Notes on crystals of two elements: net spin moment per atom, Fermi velocity, degree of spin polarisation near the Fermi level and density of states near the Fermi level

The table lists 6 crystals of two elements with their net spin moment per atom, Fermi velocity, degree of spin polarisation near the Fermi level and density of states near the Fermi level. All values were calculated with PBEsol in VASP 6.6.1.

```
crystal,structure,net moment per atom (μB),mean Fermi velocity (×10⁵ m/s),degree of spin polarisation (%),DOS within 0.2 eV of the Fermi level (states/eV per atom)
AlNi3,P-6m2,0.079,2.2,27,1.26
Ni3Ag,Cmmm,0.364,2.2,72,1.46
Ni3Au,Cu3Au type,0.401,2.2,78,1.68
PrO,rock salt,1.111,1.0,84,3.35
FeCu,WC type,1.167,3.8,33,0.80
Fe2Pt,P-3m1,1.926,2.8,69,1.11
```

Among these crystals, the density of states near the Fermi level of PrO is highest, namely 3.35 states/eV per atom. That of FeCu is lowest, namely 0.80 states/eV per atom. On the whole, the density of states near the Fermi level is lower where the Fermi velocity is higher. This is a tendency, not a law.